Table of effective electron mass, density, minimum direct gap and volume per atom, crystals of space group P3m1

The table holds calculated effective electron mass, density, minimum direct gap and volume per atom of 13 crystals of space group P3m1. Method: r2SCAN. Program: GPAW 26.7.0.

| crystal | electron mass (mₑ) | density (g/cm³) | minimum direct gap (eV) | volume per atom (Å³) |
|---|---|---|---|---|
| MgCdTe2 | 0.145 | 4.73 | 1.85 | 34.391 |
| ZnPb2Te2Se | 0.207 | 7.20 | 1.19 | 31.297 |
| Zn3HgTe4 | 0.085 | 6.26 | 0.89 | 30.064 |
| ZnTe | 0.117 | 5.67 | 1.87 | 28.258 |
| AlGaSbAs | 0.156 | 4.72 | 0.76 | 25.795 |
| Zn2TeSe | 0.132 | 5.51 | 1.05 | 25.400 |
| AlGaSbP | 0.206 | 4.23 | 0.74 | 24.461 |
| MgZnCd4S6 | 0.190 | 4.24 | 1.88 | 23.878 |
| ZnSe | 0.128 | 5.31 | 1.92 | 22.556 |
| Al6As5P | 0.325 | 3.48 | 2.54 | 22.538 |
| AlBP2 | 0.409 | 2.59 | 1.18 | 16.006 |
| InB2PN2 | 0.228 | 4.88 | 0.54 | 11.093 |
| Mg4SiGeO8 | 0.439 | 3.59 | 4.82 | 10.769 |

Mg4SiGeO8 has the largest minimum direct gap in the table, 4.82 eV. The smallest minimum direct gap belongs to InB2PN2, with 0.54 eV. The minimum direct gap and the density show no clear relation in this table. For ZnPb2Te2Se and AlBP2, the minimum direct gap is close: 1.19 eV and 1.18 eV. The density, however, is 7.20 g/cm³ for ZnPb2Te2Se and 2.59 g/cm³ for AlBP2.